### Crystals that contain niobium: density, volume per atom and formation energy

This table covers 13 crystals that contain niobium. Its columns give the density, volume per atom and formation energy, computed with PBEsol using CP2K 2026.2. The mean atomic mass is the exception among the columns. It follows from the formula alone.

```
crystal           density (g/cm³)  mean atomic mass (u)  volume per atom (Å³)  formation energy (eV/atom)
NbPSe4 (Cmmm)               5.312                    73                22.910                       -0.18
TaNbC2 (P4/mmm)            11.304                    74                10.939                       -0.69
Nb2WCN2 (Pm)               10.092                    68                11.235                       -0.81
TaNbP2 (Imm2)               8.938                    84                15.598                       -1.05
HfNb7N8 (Cmmm)              9.171                    59                10.648                       -1.36
HfNb4N5 (C2/m)              9.524                    62                10.813                       -1.41
Zr2HfNb2N5 (R3m)            9.159                    62                11.182                       -1.73
Sr2NbBiO6 (I4/m)            6.407                    57                14.854                       -2.51
NaLiNb2O6 (R3)              4.293                    31                12.058                       -2.56
KNbO3 (P4mm)                4.591                    36                13.021                       -2.59
TaNb3O8 (C2/m)              6.932                    49                11.732                       -2.64
LaYNb2O8 (C2)               5.793                    45                12.938                       -3.20
Y2TaNbO8 (P2)               6.647                    48                12.067                       -3.33
```

In the table, NbPSe4 has the highest formation energy. That value is -0.18 eV/atom. At the other end sits Y2TaNbO8, with -3.33 eV/atom. The formation energy and the mean atomic mass tend to move together. A higher formation energy usually comes with a higher mean atomic mass. There can be exceptions.

NaLiNb2O6 and Y2TaNbO8 break the pattern. The formation energy of NaLiNb2O6 is higher: -2.56 eV/atom against -3.33 eV/atom. But its mean atomic mass is lower: 31 u against 48 u. One more exception involves NbPSe4 and TaNbP2. On formation energy, NbPSe4 is ahead with the higher value: -0.18 eV/atom against -1.05 eV/atom. On mean atomic mass, though, NbPSe4 comes out lower: 73 u against 84 u.

Calculations like these do not tell us whether all of these crystals can be made. Some of them exist only on paper.